**The minimum direct gaps of crystals of space group C2/c from calculation**

Gathered in the table are 10 crystals of space group C2/c, together with their minimum direct gaps as calculated with VASP using r2SCAN. The crystal structures used here had previously been relaxed with PBEsol. The mean atomic mass given in the table is not a calculated result but follows directly from the chemical formula.

```json
[
  {"crystal": "CsReN2F2", "mean atomic mass (u)": 64, "minimum direct gap (eV)": 1.3},
  {"crystal": "KFeSe2", "mean atomic mass (u)": 63, "minimum direct gap (eV)": 1.1},
  {"crystal": "RbLiF2", "mean atomic mass (u)": 33, "minimum direct gap (eV)": 7.3},
  {"crystal": "FeAs4", "mean atomic mass (u)": 71, "minimum direct gap (eV)": 0.7},
  {"crystal": "Zn2Te3O8", "mean atomic mass (u)": 49, "minimum direct gap (eV)": 3.7},
  {"crystal": "SnO2", "mean atomic mass (u)": 50, "minimum direct gap (eV)": 1.2},
  {"crystal": "In2O3", "mean atomic mass (u)": 56, "minimum direct gap (eV)": 1.7},
  {"crystal": "CaTiSiO5", "mean atomic mass (u)": 25, "minimum direct gap (eV)": 3.6},
  {"crystal": "SbSe2", "mean atomic mass (u)": 93, "minimum direct gap (eV)": 0.3},
  {"crystal": "LaB3O6", "mean atomic mass (u)": 27, "minimum direct gap (eV)": 5.7}
]
```

The data suggest that the minimum direct gap is generally smaller in crystals whose mean atomic mass is higher. One departure from the trend concerns RbLiF2 and CaTiSiO5. Although the mean atomic mass of RbLiF2 is higher, at 33 u compared with 25 u, its minimum direct gap is larger, 7.3 eV against 3.6 eV. Of the crystals in the table, RbLiF2 has the largest minimum direct gap, at 7.3 eV, while SbSe2 has the smallest, at 0.3 eV.